## Calculated elastic constant C13, lattice parameter a, elastic constant C11 and elastic constant C33 of crystals of space group P-4m2 that contain nitrogen

Below are 8 crystals of space group P-4m2 that contain nitrogen with their elastic constant C13, lattice parameter a, elastic constant C11 and elastic constant C33, each calculated with MACE-MPA-0+D3(BJ) using MACE.

| crystal | C13 (GPa) | a (Å) | C11 (GPa) | C33 (GPa) |
|---|---|---|---|---|
| Al3BP2N2 | 107.39 | 3.230 | 228.31 | 204 |
| NaTiCuN2 | 25.82 | 3.560 | 172.62 | 94 |
| Al2GaInN4 | 145.45 | 3.204 | 336.74 | 257 |
| YScN2 | 115.97 | 3.593 | 175.69 | 141 |
| YGaN2 | 108.97 | 3.526 | 193.95 | 111 |
| YAlN2 | 129.73 | 3.455 | 236.43 | 123 |
| KTiCuN2 | 37.77 | 3.591 | 162.56 | 138 |
| YInN2 | 88.54 | 3.683 | 167.54 | 122 |

The lattice parameter a spans from 3.204 Å for Al2GaInN4 to 3.683 Å for YInN2. As a rule, the elastic constant C11 is lower where the lattice parameter a is larger, with some exceptions. The trend does not hold for YScN2 and NaTiCuN2. With 3.593 Å against 3.560 Å, YScN2 has the larger lattice parameter a, and still its elastic constant C11, at 175.69 GPa, is higher than that of NaTiCuN2, at 172.62 GPa. If we split the table, the 3 crystals that contain aluminium come to a mean lattice parameter a of 3.296 Å, compared with 3.591 Å for the remaining ones. Along YAlN2 3.455 Å, YGaN2 3.526 Å, YInN2 3.683 Å, where one element moves down its group and the rest stays the same, the lattice parameter a goes up at every step.